**Crystals of space group R3m that contain phosphorus: band gap and lattice parameter a**

Calculated values of band gap and lattice parameter a are given for 16 crystals of space group R3m that contain phosphorus. All calculations were carried out in VASP at the SCAN level.

| crystal | band gap (eV) | a (Å) |
|---|---|---|
| B5As2P3 | 1.2 | 3.27 |
| B5As4P | 1.3 | 3.34 |
| InBPN | 0.3 | 3.37 |
| AlBP2 | 0.9 | 3.52 |
| ZnAlPS | 2.6 | 3.84 |
| GaAlP2 | 1.8 | 3.86 |
| Ga4InP5 | 1.5 | 3.91 |
| Al3GaInP5 | 1.4 | 3.92 |
| Ga2AsP | 1.3 | 3.93 |
| AlGa2In2P5 | 1.3 | 3.98 |
| Ga5Sb2P3 | 0.0 | 4.04 |
| Al5Sb2P3 | 0.6 | 4.06 |
| AlInAsP | 1.7 | 4.09 |
| NaPCO | 2.8 | 4.11 |
| AlTlAsP | 0.4 | 4.13 |
| YAlAsP | 1.7 | 4.17 |

At the upper end of the range of lattice parameter a lies YAlAsP with 4.17 Å. At the lower end lies B5As2P3 with 3.27 Å. The lattice parameter a and the band gap appear to be unrelated for the crystals listed here. The lattice parameter a of NaPCO is 4.11 Å and that of AlTlAsP is 4.13 Å, so the two are close in this respect. Their band gap, however, is 2.8 eV and 0.4 eV respectively. When the table is divided into the 4 crystals that contain boron and the rest, mean values of the lattice parameter a of 3.38 Å and 4.00 Å are found.